### Elastic constant C11, Grüneisen parameter and lattice parameter a for a set of crystals with the half-Heusler structure that contain arsenic

This data set holds 6 crystals with the half-Heusler structure that contain arsenic with their elastic constant C11, Grüneisen parameter and lattice parameter a, all calculated with PET-OMAD-S using UPET 0.3.1.

```
crystal  C11 (GPa)  Grüneisen parameter at 300 K  a (Å)
LiCdAs          79                         1.524   6.23
CaAuAs          88                         2.838   6.48
LiMgAs          94                         1.173   6.15
LiZnAs         103                         1.358   5.88
MgNiAs         159                         1.867   5.73
ZrCoAs         264                         1.271   5.78
```

Where the elastic constant C11 was higher, the lattice parameter a was mostly smaller. Not every pair followed it. CaAuAs had a higher elastic constant C11 than LiCdAs (88 GPa against 79 GPa), but a lattice parameter a of 6.48 Å, which was larger than the 6.23 Å of LiCdAs.